The effective electron mass, band gap, minimum optical phonon frequency and maximum zone-centre phonon frequency without LO shift of 6 crystals of space group P-3m1 that contain sulfur appear in the table that follows. They come from calculations with rev-vdW-DF2, carried out in VASP.

| crystal | electron mass (mₑ) | band gap (eV) | min. optical phonon at Γ (cm⁻¹) | max. phonon at Γ, no LO shift (cm⁻¹) |
|---|---|---|---|---|
| MgPb2S3 | 0.28 | 0.42 | 51 | 281.2 |
| ZnHgS2 | 0.08 | 0.44 | 19 | 249.0 |
| Mg2In2Te2S3 | 0.30 | 0.97 | 20 | 369.7 |
| CdZnS2 | 0.24 | 1.23 | -54 | 307.2 |
| Mg2Sc2Te2S3 | 1.99 | 1.50 | -36 | 457.9 |
| Sr2MgS3 | 0.43 | 2.41 | 91 | 311.3 |

As a general tendency, where the band gap is larger, the maximum zone-centre phonon frequency without LO shift is higher too. Compare ZnHgS2 with MgPb2S3. The band gap of ZnHgS2 is larger (0.44 eV against 0.42 eV), while its maximum zone-centre phonon frequency without LO shift is lower (249.0 cm⁻¹ against 281.2 cm⁻¹). Before going further, check the phonon frequencies in the table for negative values. By convention these denote imaginary frequencies, which show that the structure is not stable as it stands.